### Crystals that contain hydrogen, density of states near the Fermi level and Fermi velocity

For 11 crystals that contain hydrogen we now have density of states near the Fermi level and Fermi velocity, calculated at the PBE level in GPAW 26.7.0. They are all in the table.

<table>
<tr><th>crystal</th><th>structure</th><th>DOS within 0.2 eV of the Fermi level (states/eV per atom)</th><th>mean Fermi velocity (×10⁵ m/s)</th></tr>
<tr><td>LiHF2</td><td>P4/mmm</td><td>0.71</td><td>1.726</td></tr>
<tr><td>V2HF</td><td>P-4m2</td><td>0.76</td><td>2.100</td></tr>
<tr><td>Ti2HF</td><td>P-4m2</td><td>0.54</td><td>2.111</td></tr>
<tr><td>Ni2H</td><td>R-3m</td><td>1.17</td><td>2.170</td></tr>
<tr><td>TiH</td><td>P4_2/mmc</td><td>0.58</td><td>2.431</td></tr>
<tr><td>VCrH</td><td>Cm</td><td>0.61</td><td>2.763</td></tr>
<tr><td>TiMoH</td><td>Cm</td><td>0.75</td><td>3.411</td></tr>
<tr><td>TiMoHN</td><td>R3m</td><td>0.48</td><td>3.542</td></tr>
<tr><td>NiH</td><td>rock salt</td><td>0.42</td><td>4.069</td></tr>
<tr><td>ZrH2</td><td>I4/mmm</td><td>0.21</td><td>4.277</td></tr>
<tr><td>GeH</td><td>P4_2/mmc</td><td>0.30</td><td>10.965</td></tr>
</table>

Ni2H comes out with the highest density of states near the Fermi level, 1.17 states/eV per atom. The lowest density of states near the Fermi level belongs to ZrH2, at 0.21 states/eV per atom. Roughly speaking, Fermi velocity runs against density of states near the Fermi level: a higher density of states near the Fermi level mostly goes with a lower Fermi velocity.

Compare TiMoH with Ti2HF: density of states near the Fermi level is 0.75 states/eV per atom and 0.54 states/eV per atom, Fermi velocity is 3.411 ×10⁵ m/s and 2.111 ×10⁵ m/s. So TiMoH has the higher density of states near the Fermi level but the higher Fermi velocity. Ni2H and LiHF2 are another exception: Ni2H has the higher density of states near the Fermi level (1.17 states/eV per atom against 0.71 states/eV per atom), yet its Fermi velocity is higher than that of LiHF2 (2.170 ×10⁵ m/s against 1.726 ×10⁵ m/s).